Here are 8 crystals of space group I-4m2 that contain tellurium, and for each one we've got the density and lattice parameter a, computed with vdW-DF-C09 using SIESTA 5.4.2.

| crystal | density (g/cm³) | a (Å) |
|---|---|---|
| PbBiSbTe4 | 7.03 | 6.28 |
| GeBiSbTe4 | 6.66 | 6.15 |
| Zn2HgTe3 | 6.32 | 4.45 |
| Zn2CdTe3 | 5.58 | 4.44 |
| Cd3TeSe2 | 5.66 | 4.43 |
| MgZn2Te3 | 4.84 | 4.43 |
| Mg3TeSe2 | 3.42 | 4.36 |
| Zn3TeSe2 | 5.33 | 4.15 |

Roughly speaking, crystals with a larger lattice parameter a tend to have a higher density too. It doesn't hold for Zn2CdTe3 compared with Cd3TeSe2. Its lattice parameter a is larger (4.44 Å against 4.43 Å), yet its density, at 5.58 g/cm³, is lower than that of Cd3TeSe2, at 5.66 g/cm³. Of all the crystals listed, PbBiSbTe4 comes out with the largest lattice parameter a, 6.28 Å, while Zn3TeSe2 has the smallest, 4.15 Å. The lattice parameter a of Zn2CdTe3 is 4.44 Å, that of Mg3TeSe2 is 4.36 Å, so hardly any difference. Their density, though, is 5.58 g/cm³ versus 3.42 g/cm³. Averaged over the 4 crystals that contain zinc, lattice parameter a comes to 4.37 Å. For all the others it's 5.30 Å.